The following table summarises calculated Poisson's ratio, density and elastic constant C13 for 11 crystals that contain zinc, obtained with SevenNet-l3i5+D3(BJ) in SevenNet 0.13.0. The mean atomic mass given in the table is not a calculated result but follows directly from the chemical formula.

```
crystal,structure,Poisson's ratio,mean atomic mass (u),density (g/cm³),C13 (GPa)
ZnHgSeS,R3m,0.39,94.25,6.5,42.65
Zn2AlAgS4,I-42m,0.36,49.23,4.0,66.50
Zn5TeSe2S2,I-4m2,0.35,67.66,5.0,59.18
ZnO,P4_2/mnm,0.39,40.69,5.3,115.39
ZnCdSe2,R3m,0.38,83.93,5.4,40.19
ZnI2O6,P3,0.28,46.13,5.3,23.64
Zn2AlAgO4,I-42m,0.40,41.20,5.5,110.14
ZnSnSe2,R3m,0.36,85.51,5.3,21.53
ZnSnO3,R3m,0.39,46.42,6.4,127.76
Zn4SiSnO8,I-4,0.37,38.31,5.0,96.29
Zn2PCl,P3m1,0.36,49.30,3.6,14.17
```

Of the crystals listed, Zn2AlAgO4 has the highest Poisson's ratio (0.40), while the lowest Poisson's ratio belongs to ZnI2O6 (0.28). On the whole, the Poisson's ratio follows the density, with crystals of higher density mostly showing a higher Poisson's ratio.

Comparing ZnI2O6 with Zn2AlAgS4 shows a departure from the tendency: ZnI2O6 has the higher density (5.3 g/cm³ versus 4.0 g/cm³) but the lower Poisson's ratio (0.28 versus 0.36). Comparing ZnCdSe2 with ZnI2O6 is instructive here: their density differs only slightly, 5.4 g/cm³ against 5.3 g/cm³, while their Poisson's ratio is clearly different, 0.38 against 0.28. These calculations do not settle whether every crystal listed can be made, and some of them have so far existed only on paper.